This table lists change in volume per atom, maximum gap near the Fermi level and distance to the site's neighbours for 13 point defects in crystals that contain aluminium, all calculated with r2SCAN in VASP 6.6.1.

```json
[
  {"crystal": "AlAs", "crystal structure": "zinc blende", "defect": "P-doped, cell of 32 atoms", "change in volume (%)": -0.696, "max. gap near the Fermi level (eV)": 1.8, "mean distance to neighbours (Å)": 2.3913},
  {"crystal": "AlGaSbAs", "crystal structure": "Pmm2", "defect": "Zn-doped, cell of 32 atoms", "change in volume (%)": -0.299, "max. gap near the Fermi level (eV)": 0.5, "mean distance to neighbours (Å)": 2.5426},
  {"crystal": "AlGa2SbAs2", "crystal structure": "Cm", "defect": "25% Ge", "change in volume (%)": 0.275, "max. gap near the Fermi level (eV)": 0.8, "mean distance to neighbours (Å)": 2.4471},
  {"crystal": "LaScAl2O6", "crystal structure": "Imm2", "defect": "Ge-doped, cell of 40 atoms", "change in volume (%)": 0.638, "max. gap near the Fermi level (eV)": 4.1, "mean distance to neighbours (Å)": 1.8952},
  {"crystal": "Al2O3", "crystal structure": "R-3c", "defect": "Ga-doped, cell of 40 atoms", "change in volume (%)": 0.914, "max. gap near the Fermi level (eV)": 6.7, "mean distance to neighbours (Å)": 1.9770},
  {"crystal": "Al5SbAs2P2", "crystal structure": "Imm2", "defect": "Ge-doped, cell of 30 atoms", "change in volume (%)": 0.915, "max. gap near the Fermi level (eV)": 1.1, "mean distance to neighbours (Å)": 2.4326},
  {"crystal": "Al2Ga3As2P3", "crystal structure": "Cm", "defect": "Sn-doped, cell of 30 atoms", "change in volume (%)": 1.849, "max. gap near the Fermi level (eV)": 1.7, "mean distance to neighbours (Å)": 2.5711},
  {"crystal": "Al2GaN3", "crystal structure": "Cm", "defect": "Sc-doped, cell of 36 atoms", "change in volume (%)": 1.936, "max. gap near the Fermi level (eV)": 3.8, "mean distance to neighbours (Å)": 2.0597},
  {"crystal": "AlGa2SbP2", "crystal structure": "P3m1", "defect": "Sn-doped, cell of 24 atoms", "change in volume (%)": 2.816, "max. gap near the Fermi level (eV)": 0.3, "mean distance to neighbours (Å)": 2.5616},
  {"crystal": "ScAlCO", "crystal structure": "R-3m", "defect": "As-doped, cell of 32 atoms", "change in volume (%)": 3.826, "max. gap near the Fermi level (eV)": 0.5, "mean distance to neighbours (Å)": 2.2989},
  {"crystal": "Al2GaInO6", "crystal structure": "R3", "defect": "Sn-doped, cell of 40 atoms", "change in volume (%)": 3.968, "max. gap near the Fermi level (eV)": 3.3, "mean distance to neighbours (Å)": 2.0833},
  {"crystal": "AlN", "crystal structure": "wurtzite", "defect": "Se-doped, cell of 48 atoms", "change in volume (%)": 4.004, "max. gap near the Fermi level (eV)": 4.4, "mean distance to neighbours (Å)": 2.3192},
  {"crystal": "AlInO3", "crystal structure": "R-3", "defect": "Cl-doped, cell of 40 atoms", "change in volume (%)": 4.229, "max. gap near the Fermi level (eV)": 2.9, "mean distance to neighbours (Å)": 2.3458}
]
```

If you try to line up maximum gap near the Fermi level against change in volume per atom here, no pattern really shows up. The 5 crystals that contain arsenic have a mean change in volume per atom of 0.409 %, the rest 2.791 %.